## Table of density, volume per atom and formation energy for crystals that contain niobium

For 14 crystals that contain niobium, the density, volume per atom and formation energy were calculated with AM05, using VASP 6.6.1, and the results are collected in the following table. The column with the mean atomic mass requires no calculation, since it is determined by the formula alone.

| crystal | structure | density (g/cm³) | volume per atom (Å³) | mean atomic mass (u) | formation energy (eV/atom) |
|---|---|---|---|---|---|
| Nb2AsP | Imm2 | 7.4 | 16.373 | 73 | −0.904 |
| Ta3NbC4 | P2/c | 12.9 | 10.960 | 85 | −0.623 |
| NbPtSi2 | Pmmm | 10.0 | 14.314 | 86 | −0.590 |
| Nb2Mo2Si5Ge3 | Amm2 | 7.1 | 14.323 | 61 | −0.492 |
| HfTa2NbGa2Co6 | P3m1 | 12.1 | 12.926 | 94 | −0.369 |
| TaNbPtRu5 | Pmm2 | 14.1 | 14.331 | 122 | −0.296 |
| TaNbRhRu5 | Pmm2 | 12.9 | 14.195 | 110 | −0.223 |
| Nb6AlGa | Pm-3 | 8.0 | 17.033 | 82 | −0.202 |
| Nb6BiSb | Pm-3 | 10.1 | 18.225 | 111 | −0.200 |
| Nb2VSn | Ama2 | 8.6 | 17.217 | 89 | −0.157 |
| NbV5Sn2 | P-4m2 | 7.9 | 15.396 | 73 | −0.112 |
| Nb6GaPb | Pm-3 | 9.7 | 17.867 | 104 | −0.052 |
| Nb3Bi | Pm-3n | 10.9 | 18.598 | 122 | −0.045 |
| Nb3W | Fm-3m | 11.4 | 16.843 | 116 | −0.033 |

In general, a higher formation energy goes together with a larger volume per atom. TaNbRhRu5 and Nb2AsP form an exception: with formation energy values of −0.223 eV/atom and −0.904 eV/atom, the volume per atom of TaNbRhRu5 (14.195 Å³) is smaller than that of Nb2AsP (16.373 Å³). Another case that does not follow the tendency concerns Nb3W and Nb6BiSb. Nb3W has the higher formation energy of the two (−0.033 eV/atom compared with −0.200 eV/atom), whereas its volume per atom is smaller, at 16.843 Å³ compared with 18.225 Å³ for Nb6BiSb. The formation energy is highest for Nb3W, at −0.033 eV/atom, and lowest for Nb2AsP, at −0.904 eV/atom.